Calculated Poisson's ratio, elastic constant C12 and elastic constant C11 for crystals that contain aluminium

Below are 8 crystals that contain aluminium. For each, the Poisson's ratio, elastic constant C12 and elastic constant C11 were calculated with PET-OMAD-S, using UPET 0.3.1.

| crystal | structure | Poisson's ratio | C12 (GPa) | C11 (GPa) |
|---|---|---|---|---|
| Al2In3P5 | I-4m2 | 0.2943 | 34.06 | 126.07 |
| NaAlSi | P4/nmm | 0.2639 | 34.62 | 77.44 |
| LiAl | Fd-3m | 0.2207 | 36.21 | 68.52 |
| CaAl2GaAs | P3m1 | 0.3057 | 43.30 | 94.19 |
| Al4SbAsN2 | P-42m | 0.3604 | 60.29 | 168.53 |
| TiAl2Cu | R3m | 0.3347 | 96.52 | 135.01 |
| Nb6AlPt | Pm-3 | 0.3271 | 99.50 | 289.13 |
| LiAl2Ru | Heusler | 0.2943 | 101.08 | 150.78 |

A trend is visible. Crystals with a higher elastic constant C11 mostly show a higher Poisson's ratio. Compare LiAl2Ru and CaAl2GaAs. The elastic constant C11 of LiAl2Ru is higher, at 150.78 GPa against 94.19 GPa. Yet its Poisson's ratio is lower: 0.2943 against 0.3057.